Table of electronic permittivity, effective hole mass and Debye temperature for crystals that contain silicon

The electronic permittivity, effective hole mass and Debye temperature in this table belong to 14 crystals that contain silicon and result from calculations with PBEsol in VASP 6.6.1.

| crystal | structure | electronic relative permittivity | hole mass (mₑ) | elastic Debye temperature (K) |
|---|---|---|---|---|
| TiSiPb2O6 | Fm-3m | 7.4 | 0.431 | 526.62 |
| SiSn2C3 | Cmc2_1 | 8.9 | 0.451 | 595.62 |
| SiC | P6_3mc | 7.2 | 0.628 | 1144.96 |
| Si2SnC3 | Cmc2_1 | 8.2 | 0.630 | 781.81 |
| Zr3Si3N8 | R-3m | 8.9 | 0.631 | 606.20 |
| Si7SnC8 | Pm | 7.6 | 0.646 | 958.90 |
| Zn3Si2GeN6 | C2/m | 7.3 | 0.735 | 684.96 |
| HfSi2SnO8 | Immm | 4.2 | 1.543 | 683.63 |
| HfSiGe2O8 | Immm | 4.4 | 1.552 | 649.84 |
| HfSiO4 | Cmmm | 4.3 | 1.648 | 661.67 |
| ZrSiGeSnO8 | Pm | 4.5 | 1.683 | 666.87 |
| HfSiGe2O8 | Cmmm | 4.4 | 1.685 | 685.42 |
| HfSiSn2O8 | Cmmm | 4.4 | 1.763 | 585.77 |
| ZrHfTiSiO8 | Imm2 | 5.4 | 1.784 | 620.76 |

In general, a larger effective hole mass goes with a lower electronic permittivity in this table. Compare ZrHfTiSiO8 and HfSi2SnO8: the effective hole mass is 1.784 mₑ for ZrHfTiSiO8 and 1.543 mₑ for HfSi2SnO8, while the electronic permittivity is 5.4 and 4.2. So ZrHfTiSiO8 has the larger effective hole mass but a higher electronic permittivity.

The effective hole mass ranges from 0.431 mₑ for TiSiPb2O6 up to 1.784 mₑ for ZrHfTiSiO8. If you average the effective hole mass over the 6 crystals that contain hafnium, you get 1.663 mₑ. For the remaining crystals you get 0.729 mₑ.